**Elastic constant C11, volume per atom, elastic constant C12 and elastic constant C33 of crystals of space group R3**

The elastic constant C11, volume per atom, elastic constant C12 and elastic constant C33 shown here for 8 crystals of space group R3 were obtained by calculation, with PET-OMat-S as the method and UPET 0.3.1 as the program.

| crystal | C11 (GPa) | volume per atom (Å³) | C12 (GPa) | C33 (GPa) |
|---|---|---|---|---|
| Zr3Nb3SnSb | 152.09 | 20.568 | 90.38 | 125.29 |
| Ni3PtGe4 | 135.80 | 14.082 | 136.78 | 153.76 |
| Ti3Nb3SnSb | 176.36 | 18.388 | 102.77 | 163.93 |
| Hf3Nb3SnSb | 171.88 | 20.242 | 95.10 | 171.74 |
| TiRu2BiO6 | 211.77 | 12.026 | 173.47 | 227.26 |
| FeCuGe2O6 | 270.68 | 10.378 | 158.20 | 238.84 |
| CoCuGe2O6 | 257.79 | 10.215 | 188.89 | 243.10 |
| Si3Pb3N8 | 183.05 | 13.246 | 79.98 | 301.30 |

Of all the crystals listed, Si3Pb3N8 has the highest elastic constant C33 (301.30 GPa) and Zr3Nb3SnSb the lowest (125.29 GPa). The elastic constant C11 and the elastic constant C33 tend to move together. A higher elastic constant C11 usually comes with a higher elastic constant C33, but not in every case. The tendency does not always hold. For FeCuGe2O6 the elastic constant C11 is 270.68 GPa, for Si3Pb3N8 it is 183.05 GPa. The elastic constant C33 of FeCuGe2O6 is 238.84 GPa, which is lower than the 301.30 GPa of Si3Pb3N8.